**Computed maximum shift of a host atom and outward shift of the neighbours for barium vacancies**

We calculated the maximum shift of a host atom and outward shift of the neighbours of 13 barium vacancies with PBEsol in VASP 6.6.1. The table collects the results.

```
crystal     crystal structure                                      defect  max. shift of a host atom (Å)  mean outward shift of neighbours (Å)
Ba2H3NO6                P-62m                Ba vacancy, cell of 23 atoms                           0.48                                  -0.2
Ba2ZnWO6                Fm-3m                Ba vacancy, cell of 39 atoms                           0.07                                   0.1
Ba3MgNb2O9              P-3m1  Ba vacancy (site 1 of 2), cell of 29 atoms                           0.07                                   0.0
Ba2TaAlO6               Fm-3m                Ba vacancy, cell of 39 atoms                           0.09                                   0.0
BaHg                CsCl type                Ba vacancy, cell of 31 atoms                           0.16                                   0.1
BaSrPt2As2              P-3m1                Ba vacancy, cell of 23 atoms                           0.07                                   0.0
Ba2BiSb2                 Immm                Ba vacancy, cell of 24 atoms                           0.12                                   0.0
Ba3Hf2TiO9              P-3m1  Ba vacancy (site 1 of 2), cell of 29 atoms                           0.10                                   0.0
Ba2SrTi3O9               Amm2  Ba vacancy (site 1 of 2), cell of 29 atoms                           0.07                                   0.0
Ba2TiSnO6                Amm2                Ba vacancy, cell of 29 atoms                           0.12                                   0.1
Ba2ZrTiO6               Fm-3m                Ba vacancy, cell of 39 atoms                           0.08                                   0.1
Ba3HfNb2O9             P4/mmm  Ba vacancy (site 2 of 2), cell of 29 atoms                           0.08                                   0.0
BaNb2PbO6              P4/mmm                Ba vacancy, cell of 39 atoms                           0.27                                   0.0
```

The data show no clear connection between the outward shift of the neighbours and the maximum shift of a host atom.